## Calculated densities of states near the Fermi level of crystals that contain aluminium

This table gives calculated values, not measured ones: the densities of states near the Fermi level of 12 crystals that contain aluminium, obtained with LDA (VWN) in FLEUR MaX-R8.1. The crystal structures come from a prior relaxation with PBE. Unlike the other columns, the mean atomic mass requires no calculation beyond the formula. Some of the crystals here exist only on paper, and calculations like these do not tell which of them can be made.

| crystal | structure | DOS within 0.2 eV of the Fermi level (states/eV per atom) | mean atomic mass (u) |
|---|---|---|---|
| TiAl2CoNi2 | P3m1 | 0.8 | 46.4 |
| Al3Ru2 | I4/mmm | 0.3 | 56.6 |
| InAlSb2 | Cm | 0.4 | 96.3 |
| AlNi4Si | P-6m2 | 0.5 | 48.3 |
| Sc2Al | P6_3/mmc | 1.3 | 39.0 |
| Al2CoCu | Cmme | 0.1 | 44.1 |
| Al4CuRh | I422 | 0.4 | 45.7 |
| SrAl2Ga2 | Imm2 | 0.2 | 56.2 |
| Mn2AlB2 | Cmmm | 0.7 | 31.7 |
| AlIn2As2N | P3m1 | 0.1 | 70.1 |
| Al3NiRu | I4mm | 0.3 | 48.1 |
| LaPrAl2Si2 | Imm2 | 2.4 | 65.0 |

The mean atomic mass does not follow the density of states near the Fermi level in any clear way here.